**Crystals of space group P-4m2: mean nearest-neighbour distance, Fermi velocity and density**

Listed: mean nearest-neighbour distance, Fermi velocity and density of 6 crystals of space group P-4m2. All values were calculated with PBEsol in VASP 6.6.1.

```
crystal  mean nearest-neighbour distance (Å)  mean Fermi velocity (×10⁵ m/s)  density (g/cm³)
Ni2HN                                  1.729                            1.80            6.826
TlCuO2                                 2.060                            1.37            8.766
Ni2BiBr                                2.434                            1.61            8.051
AlSbAs2                                2.546                            5.48            4.520
MgFeTe2                                2.653                            0.67            4.622
CdPbBi2                                3.222                            6.24           10.501
```

The density is of no clear help in judging the Fermi velocity for these crystals. The highest density in the table is found for CdPbBi2 (10.501 g/cm³), the lowest for AlSbAs2 (4.520 g/cm³).